**Crystals that contain silicon: elastic constant C12, mean nearest-neighbour distance and elastic constant C13**

For 7 crystals that contain silicon, the table gives the elastic constant C12, mean nearest-neighbour distance and elastic constant C13 as calculated with HISS using the unnamed code.

```
crystal             C12 (GPa)  mean nearest-neighbour distance (Å)  C13 (GPa)
ZrTa2SiC4 (P3m1)        148.6                                2.003        144
Zn2SiSnO6 (R3)          195.7                                1.849        155
HfZn2SiO6 (R3)          191.7                                1.850        153
MgAg2SiSe4 (I-42m)       47.6                                2.410         45
SiGeSn2O8 (I-4m2)       110.5                                1.736        169
Ti2SiGeO8 (I-4m2)       178.3                                1.712        198
Ca6SiGeO2 (P4/mmm)       27.1                                2.544         27
```

Ranking the crystals by mean nearest-neighbour distance gives the sequence by elastic constant C13 turned around. The mean nearest-neighbour distance ranges from 1.712 Å for Ti2SiGeO8 to 2.544 Å for Ca6SiGeO2.